## Calculated density of states near the Fermi level and work function for films with (110) faces

The table lists the density of states near the Fermi level and work function of 7 films with (110) faces, calculated with rMS-RPBEl in VASP 6.6.1. The geometries come from a prior relaxation with r2SCAN.

\begin{tabular}{lrrrr}
\hline
crystal & crystal structure & film & DOS within 0.2 eV of the Fermi level (states/eV per atom) & work function (eV) \\
\hline
VO2(110) & rutile & 12.8 Å & 0.28 & 5.358 \\
FeSi(110) & CsCl type & 13.5 Å & 0.29 & 4.828 \\
Mn2Al(110) & I4/mmm & 9.7 Å & 0.83 & 4.700 \\
Ag4TeSe5(110) & I4/m & 12.3 Å & 0.49 & 4.662 \\
Ta8Au(110) & I4/mmm & 20.4 Å & 0.91 & 4.654 \\
Nb8In(110) & I4/mmm & 20.8 Å & 1.10 & 4.380 \\
TiSi2(110) & Fddd & 8.2 Å & 0.54 & 3.804 \\
\hline
\end{tabular}

Most crystals with a larger work function have a lower density of states near the Fermi level, with some exceptions. Ta8Au(110) and TiSi2(110) go against this. Ta8Au(110) has the larger work function (4.654 eV against 3.804 eV), yet its density of states near the Fermi level, 0.91 states/eV per atom, is higher than that of TiSi2(110), 0.54 states/eV per atom.